The entries in the table are the Fermi velocity and density of states near the Fermi level of 10 crystals of two elements, computed with LDA (VWN) in FLEUR MaX-R8.1. These calculations start from structures relaxed with PBEsol, not with the method used for the properties themselves. Unlike the other columns, the mean atomic mass needs no calculation. It is fixed by the formula alone.

```
crystal,mean Fermi velocity (×10⁵ m/s),mean atomic mass (u),DOS within 0.2 eV of the Fermi level (states/eV per atom)
TiN (rock salt),7.25,30.9,0.4
NiSn (CsCl type),6.15,88.7,0.6
In2Ni (P-3m1),6.24,96.1,0.6
ScPt3 (Cu3Au type),4.00,157.5,0.7
TiBi (NiAs type),2.17,128.4,1.0
FePd3 (Cu3Au type),2.79,93.8,1.0
TiAl (NiAs type),3.01,37.4,1.2
MoP (rock salt),3.89,63.5,1.2
CoAg (WC type),2.75,83.4,1.3
TiNi (CsCl type),3.45,53.3,1.4
```

On the whole, the Fermi velocity is lower where the density of states near the Fermi level is higher. TiNi and TiBi show that the rule can fail. The density of states near the Fermi level is higher for TiNi (1.4 states/eV per atom) than for TiBi (1.0 states/eV per atom), whereas the Fermi velocity is higher for TiNi (3.45 ×10⁵ m/s) than for TiBi (2.17 ×10⁵ m/s). Of the crystals listed, TiNi has the highest density of states near the Fermi level, 1.4 states/eV per atom, and TiN the lowest, 0.4 states/eV per atom.